Computed defect formation energy and maximum shift of a host atom of carbon interstitials

For 9 carbon interstitials, I calculated the defect formation energy and maximum shift of a host atom with PBE, using VASP. The values are collected below.

```
crystal,crystal structure,defect,defect formation energy (eV),max. shift of a host atom (Å)
Hf3N2,R-3m,"C interstitial, cell of 36 atoms",-1.32,0.09
Nb3Sn,Pm-3n,"C interstitial, cell of 33 atoms",0.93,0.14
ZrAl2,P6_3/mmc,"C interstitial, cell of 37 atoms",1.78,0.31
Si,R-3,"C interstitial, cell of 33 atoms",2.32,0.43
MoN,P6_3/mmc,"C interstitial, cell of 33 atoms",4.13,0.52
BaPtP,P2_13,"C interstitial, cell of 25 atoms",2.55,0.64
InN,rock salt,"C interstitial, cell of 33 atoms",3.64,0.64
WC,WC type,"C interstitial, +0.5% biaxial strain in the (0001) plane, cell of 37 atoms",5.43,0.67
Ru3WO8,P2/m,"C interstitial, cell of 25 atoms",3.39,1.09
```

Of the crystals listed, the C interstitial in Ru3WO8 has the largest maximum shift of a host atom, at 1.09 Å, while the C interstitial in Hf3N2 has the smallest, at 0.09 Å. On the whole, the maximum shift of a host atom follows the defect formation energy: where the defect formation energy is higher, the maximum shift of a host atom is usually larger too. One departure from the trend: the C interstitial in MoN has a higher defect formation energy than the C interstitial in Ru3WO8 (4.13 eV versus 3.39 eV), while its maximum shift of a host atom is smaller (0.52 Å versus 1.09 Å).